**Films that contain zirconium: surface energy, mean nearest-neighbour distance and work function**

The table lists surface energy, mean nearest-neighbour distance and work function for 10 films that contain zirconium, all calculated with PBE in GPAW.

| crystal | crystal structure | film | surface energy (J/m²) | mean nearest-neighbour distance (Å) | work function (eV) |
|---|---|---|---|---|---|
| ZrSnTe(100) | P4/nmm | 6.2 Å | 1.0 | 2.9617 | 4.3 |
| ZrGa2(010) | Cmmm | 19.5 Å | 1.2 | 2.7991 | 3.9 |
| ZrTe(100) | Pnma | 3.7 Å | 1.2 | 2.8894 | 4.3 |
| ZrHfN2(110) | P4/mmm | 9.1 Å | 1.5 | 2.1977 | 2.2 |
| ZrN(10-10) | NiAs type | 8.3 Å | 1.5 | 2.2460 | 3.9 |
| ZrS(11-20) | WC type | 5.2 Å | 1.5 | 2.5885 | 3.6 |
| ZrTiGe2(11-20) | P-6m2 | 4.0 Å | 1.7 | 2.6363 | 4.1 |
| ZrHfNiP(010) | P2_1/m | 3.6 Å | 2.1 | 2.4330 | 3.6 |
| ZrNbC2(11-20) | R-3m | 6.5 Å | 3.1 | 2.1161 | 3.5 |
| ZrTa2C3(001) | Immm | 14.5 Å | 3.7 | 2.2251 | 4.2 |

Crystals with a larger mean nearest-neighbour distance mostly have a lower surface energy, though not without exceptions. ZrHfNiP(010) runs against this: its mean nearest-neighbour distance is larger than that of ZrHfN2(110) (2.4330 Å against 2.1977 Å), yet its surface energy, 2.1 J/m², is higher than the 1.5 J/m² of ZrHfN2(110). In ZrTiGe2(11-20) versus ZrN(10-10) the tendency breaks down too. Although ZrTiGe2(11-20) has the larger mean nearest-neighbour distance, at 2.6363 Å against 2.2460 Å, the surface energy of ZrTiGe2(11-20) (1.7 J/m²) is higher than that of ZrN(10-10) (1.5 J/m²). The surface energy is highest for ZrTa2C3(001) (3.7 J/m²) and lowest for ZrSnTe(100) (1.0 J/m²).